### Table of minimum direct gaps for crystals that contain oxygen

For 11 crystals that contain oxygen, the minimum direct gaps were calculated with PBE+U in GPAW and collected in the table below. The geometries used here came from an earlier relaxation with PBE. The mean atomic mass listed for each crystal followed from its formula and was not computed.

| crystal | minimum direct gap (eV) | mean atomic mass (u) |
|---|---|---|
| Rb3K3Au2O2 (P-4m2) | 0.224 | 79.96 |
| Li2Pt4BiAsO8 (P4mm) | 0.924 | 75.38 |
| Cs2BiPO4 (C2) | 1.901 | 71.22 |
| TaCuO3 (Cmcm) | 2.076 | 58.50 |
| InCuO2 (P6_3/mmc) | 1.141 | 52.59 |
| Cd2As2O7 (C2/m) | 1.802 | 44.24 |
| Na2TaNbO6 (R3) | 2.716 | 41.58 |
| Li2TaNbO6 (R3) | 3.540 | 38.37 |
| AlGaCu2O4 (P-3m1) | 2.604 | 35.97 |
| MgZnO2 (P-6m2) | 1.925 | 30.42 |
| Be3CdO4 (Amm2) | 2.293 | 25.43 |

Crystals with a higher mean atomic mass tended to have a smaller minimum direct gap. The tendency did not hold for Na2TaNbO6 and MgZnO2. With a higher mean atomic mass (41.58 u against 30.42 u), Na2TaNbO6 nevertheless had the larger minimum direct gap of the two (2.716 eV against 1.925 eV).

Another exception was found for Li2TaNbO6 and Be3CdO4. Although Li2TaNbO6 had the higher mean atomic mass, at 38.37 u compared with 25.43 u for Be3CdO4, its minimum direct gap (3.540 eV) was larger than that of Be3CdO4 (2.293 eV). Of the crystals listed, Li2TaNbO6 had the largest minimum direct gap, 3.540 eV, and Rb3K3Au2O2 had the smallest minimum direct gap, 0.224 eV.